We consider 10 crystals with the wurtzite structure. Their volume per atom, band gap and lattice parameter c were computed in GPAW at the r2SCAN level and are listed below. The mean atomic mass is not a result of the calculations. It follows directly from the formula.

| crystal | volume per atom (Å³) | band gap (eV) | c (Å) | mean atomic mass (u) |
|---|---|---|---|---|
| CuH | 7.97 | 0.7 | 4.554 | 32.3 |
| CuF | 11.42 | 0.3 | 6.766 | 41.3 |
| BeTe | 22.66 | 2.6 | 6.586 | 68.3 |
| AlP | 20.60 | 2.3 | 6.356 | 29.0 |
| HgTe | 35.63 | 0.0 | 7.629 | 164.1 |
| HgSe | 29.85 | 0.0 | 7.170 | 139.8 |
| BP | 11.68 | 1.2 | 5.297 | 20.9 |
| GeSe | 28.39 | 0.9 | 5.812 | 75.8 |
| GeS | 25.14 | 1.0 | 5.538 | 52.3 |
| GaP | 20.55 | 1.7 | 6.366 | 50.3 |

The volume per atom and the mean atomic mass tend to rise together. Where the volume per atom is larger, the mean atomic mass is mostly higher too. Not every pair follows this. AlP has a volume per atom of 20.60 Å³, and CuF one of 11.42 Å³. The mean atomic mass of AlP is lower, however, at 29.0 u compared with 41.3 u. The same holds for BP and CuH. The volume per atom of BP is 11.68 Å³, and that of CuH is 7.97 Å³. Thus BP has the larger volume per atom. Its mean atomic mass of 20.9 u is nevertheless lower than the 32.3 u of CuH. The volume per atom spans a range from 7.97 Å³ for CuH to 35.63 Å³ for HgTe. Going down the group in the series BP 11.68 Å³, AlP 20.60 Å³, GaP 20.55 Å³, the volume per atom changes direction along the way.